We now look at 13 crystals of space group P3m1. Their band gaps, as given below, come from rSCAN calculations carried out in GPAW. We take the crystal structures as relaxed earlier with PBE. The mean atomic mass follows from the formula and does not depend on the calculations.

```
crystal      mean atomic mass (u)  band gap (eV)
Al2PN                          25           0.00
Mg3ZnHg2S6                     61           1.43
Si5Ge3C4                       34           0.00
GaInP2                         62           0.86
Ga4AsP3                        56           1.28
Na2CuBr2Cl                     51           1.84
Al2GaAs3                       58           1.39
YScInN3                        48           1.59
Ga3AsP2                        58           1.44
YScAlN3                        34           0.76
Mg3ZnHg2Te6                   109           0.88
Mg3ZnHg2Se6                    84           0.90
HfSiC2                         58           1.39
```

For this set of crystals, the mean atomic mass and the band gap vary without any clear link between them. The series Mg3ZnHg2S6 1.43 eV, Mg3ZnHg2Se6 0.90 eV, Mg3ZnHg2Te6 0.88 eV changes only one element, taken from successive rows of one group. The band gap drops at every step.